## Point defects in crystals that contain tellurium: calculated change in volume per atom and distance to the site's neighbours

The following values of change in volume per atom and distance to the site's neighbours for 13 point defects in crystals that contain tellurium are calculated, not measured. The calculations used rev-vdW-DF2 as implemented in VASP 6.6.1.

| crystal | crystal structure | defect | change in volume (%) | mean distance to neighbours (Å) |
|---|---|---|---|---|
| CrTe2 | P-3m1 | Se-doped, cell of 27 atoms | -1.231 | 2.463 |
| MoTeSe | P-6m2 | 12.5% As, +1% biaxial strain in the (0001) plane | -1.411 | 2.531 |
| W2Te3S | Pm | 12.5% Sb | 2.657 | 2.577 |
| W3MoTe6S2 | Pm | 8.33% Cl | -0.973 | 2.697 |
| Mo4Te6SeS | Pm | 8.33% Sb | -1.579 | 2.740 |
| WMo3Te8 | P-6m2 | 4.17% Sb | -0.870 | 2.744 |
| W4Te5S3 | Pm | 12.5% Ta | 0.431 | 2.747 |
| NbWTe4 | P-6m2 | 6.25% I | -0.365 | 2.774 |
| GeBi2Sb2Te7 | P3m1 | Zr-doped, cell of 36 atoms | -0.248 | 2.954 |
| BiSbTe2Se | Pm | 25% As | -6.620 | 2.990 |
| GeSb2Te2Se2 | R3m | Zn-doped, cell of 28 atoms | -1.301 | 3.004 |
| Ge2Sb2Te5 | P-3m1 | Cl-doped, cell of 36 atoms | -0.461 | 3.042 |
| Te | P3_121 | 5.56% I | 1.484 | 3.164 |

The change in volume per atom and the distance to the site's neighbours do not appear to be related in any consistent way here. Crystals that contain antimony, of which there are 4, have a mean distance to the site's neighbours of 2.998 Å. The rest average 2.715 Å.